Bulk modulus, Debye temperature and density of crystals of three elements

For 10 crystals of three elements, the table gives the bulk modulus, Debye temperature and density as obtained from LDA calculations carried out with CP2K.

```json
[
  {"crystal": "In6As5P", "structure": "P3m1", "bulk modulus (GPa)": 61, "elastic Debye temperature (K)": 248.2, "density (g/cm³)": 5.6},
  {"crystal": "InBN2", "structure": "P-4m2", "bulk modulus (GPa)": 229, "elastic Debye temperature (K)": 668.5, "density (g/cm³)": 6.5},
  {"crystal": "Al2InSb3", "structure": "Imm2", "bulk modulus (GPa)": 53, "elastic Debye temperature (K)": 257.8, "density (g/cm³)": 4.9},
  {"crystal": "Hg4TeSe3", "structure": "Pmm2", "bulk modulus (GPa)": 54, "elastic Debye temperature (K)": 144.0, "density (g/cm³)": 8.2},
  {"crystal": "Cd2SeS", "structure": "Pmn2_1", "bulk modulus (GPa)": 60, "elastic Debye temperature (K)": 204.1, "density (g/cm³)": 5.4},
  {"crystal": "ScAlN2", "structure": "P-4m2", "bulk modulus (GPa)": 175, "elastic Debye temperature (K)": 611.2, "density (g/cm³)": 3.5},
  {"crystal": "AlIn2P3", "structure": "P3m1", "bulk modulus (GPa)": 76, "elastic Debye temperature (K)": 350.9, "density (g/cm³)": 4.2},
  {"crystal": "ZnHgS2", "structure": "P3m1", "bulk modulus (GPa)": 72, "elastic Debye temperature (K)": 231.7, "density (g/cm³)": 6.4},
  {"crystal": "In4SeS3", "structure": "Pm-3m", "bulk modulus (GPa)": 69, "elastic Debye temperature (K)": 204.6, "density (g/cm³)": 6.0},
  {"crystal": "Al3BiO6", "structure": "R3", "bulk modulus (GPa)": 191, "elastic Debye temperature (K)": 610.0, "density (g/cm³)": 6.5}
]
```

There is a general tendency in the table for the Debye temperature to be higher when the bulk modulus is higher. An exception is found in In4SeS3 and Al2InSb3, where the crystal with the higher bulk modulus, In4SeS3 (69 GPa against 53 GPa), has the lower Debye temperature, 204.6 K against 257.8 K.